### Effective electron mass and band gap: values for crystals that contain lanthanum

Listed here are 19 crystals that contain lanthanum with their effective electron mass and band gap. The values were calculated with LDA, using FLEUR. The crystal structures had previously been relaxed with PBEsol. Mean atomic masses are derived from the formulae, not from the calculations.

```
crystal             electron mass (mₑ)  band gap (eV)  mean atomic mass (u)
La2ZrZnO6 (R-3)                   1.96           3.75                  53.0
LaYBr3Cl3 (P-6)                   1.79           3.33                  71.7
La2HfPbO6 (R-3)                   1.77           2.31                  76.0
LaYBr6 (P-6)                      1.74           3.03                  88.4
LaYAl2O6 (R32)                    1.29           4.49                  37.8
La2LuYO6 (Pm)                     1.29           3.85                  63.8
LaScO3 (P3m1)                     1.03           3.47                  46.4
La2ScInO6 (P2_1/c)                0.86           4.13                  53.4
SrLaInO4 (I4mm)                   0.73           2.81                  57.9
KLaZr2O6 (Pmm2)                   0.68           3.19                  45.6
KLaS2 (R-3m)                      0.66           2.47                  60.5
KLaTe2 (R-3m)                     0.54           1.52                 108.3
NaLaSO (P4/nmm)                   0.46           3.07                  52.5
LaAlInN3 (P3m1)                   0.46           0.52                  53.8
NaLaMg4P4 (P2/m)                  0.42           0.92                  38.3
NaLaMg4As4 (P2/m)                 0.36           0.85                  55.9
NaLaMg4Sb4 (P2/m)                 0.32           0.53                  74.6
LaNbPb2O6 (Fm-3m)                 0.28           1.54                  74.2
NaLaMg4Bi4 (P2/m)                 0.16           0.50                 109.5
```

Of the crystals listed, La2ZrZnO6 has the largest effective electron mass, at 1.96 mₑ, and NaLaMg4Bi4 the smallest, at 0.16 mₑ. A larger band gap generally goes with a larger effective electron mass in this table, with some exceptions.

Compared with La2HfPbO6, La2ScInO6 has the larger band gap (4.13 eV against 2.31 eV) and yet the smaller effective electron mass (0.86 mₑ against 1.77 mₑ). In the series NaLaMg4P4 0.42 mₑ, NaLaMg4As4 0.36 mₑ, NaLaMg4Sb4 0.32 mₑ, NaLaMg4Bi4 0.16 mₑ, only one element changes, moving down a group, and the effective electron mass falls at each step.